## The maximum shift of a host atom, density of states near the Fermi level and defect formation energy of point defects in crystals that contain nitrogen

Here we compare 10 point defects in crystals that contain nitrogen. For each, the table gives the maximum shift of a host atom, density of states near the Fermi level and defect formation energy. These were calculated with PBEsol, using VASP.

| crystal | crystal structure | defect | max. shift of a host atom (Å) | DOS within 0.4 eV of the Fermi level (states/eV per atom) | defect formation energy (eV) |
|---|---|---|---|---|---|
| TiNb2MoN4 | P-3m1 | Nb-on-Mo antisite, cell of 32 atoms | 0.015 | 0.390 | −1.3 |
| Hf2TaNbN4 | P3m1 | Ta-on-Nb antisite, cell of 32 atoms | 0.016 | 0.266 | 0.1 |
| HfN | I4/mmm | N vacancy, −1% biaxial strain in the (001) plane, cell of 31 atoms | 0.023 | 0.312 | −0.3 |
| Nb3CN2 | P-6m2 | C vacancy, cell of 23 atoms | 0.029 | 0.336 | 2.0 |
| ZrHfTiN3 | P3m1 | Zr-on-Ti antisite, +1.5% biaxial strain in the (0001) plane, cell of 24 atoms | 0.057 | 0.333 | −0.1 |
| ZrHf2W3N6 | P-6 | W-on-Hf antisite (site 2 of 2), cell of 36 atoms | 0.071 | 0.212 | 4.0 |
| Ti2CN | R-3m | Ti vacancy (next to 3 C and 3 N), cell of 31 atoms | 0.100 | 0.265 | 6.3 |
| ZrTiN2 | P4/mmm | Zr vacancy, cell of 31 atoms | 0.112 | 0.388 | 4.1 |
| TaNbN2 | P-6m2 | Nb vacancy, cell of 35 atoms | 0.156 | 0.214 | 3.9 |
| Zr3CN2 | P-3m1 | N interstitial, cell of 25 atoms | 0.176 | 0.251 | 2.3 |

The N interstitial in Zr3CN2 has the largest maximum shift of a host atom here, 0.176 Å. The Nb-on-Mo antisite in TiNb2MoN4 has the smallest, 0.015 Å. Crystals with a larger maximum shift of a host atom mostly have a higher defect formation energy as well. This is a tendency, not a strict rule. The N interstitial in Zr3CN2 and the Ti vacancy in Ti2CN do not fit the tendency. The N interstitial in Zr3CN2 has a larger maximum shift of a host atom (0.176 Å, against 0.100 Å for the Ti vacancy in Ti2CN). Its defect formation energy is lower all the same (2.3 eV, against 6.3 eV). Consider the 4 crystals that contain hafnium. Their maximum shift of a host atom averages 0.042 Å. For all other crystals, the average is 0.098 Å.

Each defect is neutral. The reference for its energy is exchange of atoms with the pure elements.